## Manganese-doped crystals: calculated change in volume per atom and distance to the site's neighbours

What follows is a table of 9 manganese-doped crystals with their change in volume per atom and distance to the site's neighbours. None of the values is measured. All were calculated at the PET-OMat-S level using UPET.

| crystal | crystal structure | defect | change in volume (%) | mean distance to neighbours (Å) |
|---|---|---|---|---|
| Ta2O5 | C2/c | Mn-doped, cell of 28 atoms | -1.7 | 1.9497 |
| Cu2O | Pn-3m | Mn-doped, cell of 48 atoms | 0.7 | 1.9610 |
| Hf3TiC4 | Cmmm | Mn-doped, cell of 32 atoms | -0.9 | 2.2206 |
| TaN | P6_3/mmc | Mn-doped, cell of 32 atoms | -1.1 | 2.2348 |
| Nb2W2CN3 | Pm | Mn-doped, cell of 24 atoms | -0.9 | 2.2529 |
| Si3Ge5 | R3m | Mn-doped, cell of 32 atoms | 0.2 | 2.4107 |
| NiCu2 | fluorite | Mn-doped, cell of 24 atoms | 1.4 | 2.4424 |
| TiWSi2 | P-6m2 | Mn-doped, cell of 36 atoms | -1.0 | 2.4589 |
| Mg6InAg | P4/mmm | Mn-doped, cell of 32 atoms | -1.8 | 3.0685 |

In this set, the change in volume per atom does not follow the distance to the site's neighbours in any recognisable way. By distance to the site's neighbours alone, Mn-doped Ta2O5 (1.9497 Å) and Mn-doped Cu2O (1.9610 Å) are hard to tell apart. Their changes in volume per atom, -1.7 % and 0.7 %, are clearly different.